For 7 point defects in crystals that contain tantalum, the table gives distance to the site's neighbours and density of states near the Fermi level. Everything in it was computed with PBEsol in VASP.

| crystal | crystal structure | defect | mean distance to neighbours (Å) | DOS within 0.4 eV of the Fermi level (states/eV per atom) |
|---|---|---|---|---|
| Ta5NbN6 | Pmm2 | O-doped, cell of 24 atoms | 2.2387 | 0.14 |
| TaNbC2 | P3m1 | Ti-doped, cell of 48 atoms | 2.1995 | 0.33 |
| TaNbN | Cm | 16.7% Sn | 2.4532 | 0.39 |
| TaNbC | P2/m | P-doped, cell of 24 atoms | 2.3386 | 0.41 |
| TaWN2 | Pmm2 | 16.7% O | 2.2584 | 0.45 |
| Ti3TaSi4 | Pmmm | 25% Sn | 2.8898 | 0.62 |
| TaCo2Mo | Cmmm | 25% Pd | 2.6818 | 0.89 |

The highest density of states near the Fermi level here belongs to TaCo2Mo with 25% Pd, at 0.89 states/eV per atom. The lowest density of states near the Fermi level belongs to O-doped Ta5NbN6, at 0.14 states/eV per atom. Crystals with a higher density of states near the Fermi level mostly have a larger distance to the site's neighbours as well, though not in every case. TaWN2 with 16.7% O doesn't fit that tendency. Its density of states near the Fermi level is higher than that of TaNbN with 16.7% Sn (0.45 states/eV per atom against 0.39 states/eV per atom), yet its distance to the site's neighbours is smaller (2.2584 Å against 2.4532 Å). Split the table by whether the crystals contain niobium: the 4 that do average 0.32 states/eV per atom in density of states near the Fermi level, the others 0.65 states/eV per atom.